## Calculated Young's modulus, lattice parameter a and elastic constant C44 across crystals of space group P-4m2

This table gathers 6 crystals of space group P-4m2 and gives the Young's modulus, lattice parameter a and elastic constant C44 of each, as rVV10 predicts them in the unnamed code.

```
crystal	Young's modulus (GPa)	a (Å)	C44 (GPa)
CdCoSe2	28	4.3318	9
ZnCoSe2	34	3.9934	12
CoCuSe2	39	3.8153	9
AlInP2	96	4.0536	49
GaAlP2	122	3.9068	62
AlBP2	186	3.5160	90
```

Where the lattice parameter a is larger, the Young's modulus tends to be lower. Compare AlInP2 with ZnCoSe2. The lattice parameter a is larger for AlInP2, 4.0536 Å against 3.9934 Å, and still the Young's modulus of AlInP2 is higher: 96 GPa against 34 GPa. CdCoSe2 has the largest lattice parameter a in the table, 4.3318 Å, while AlBP2 has the smallest, 3.5160 Å.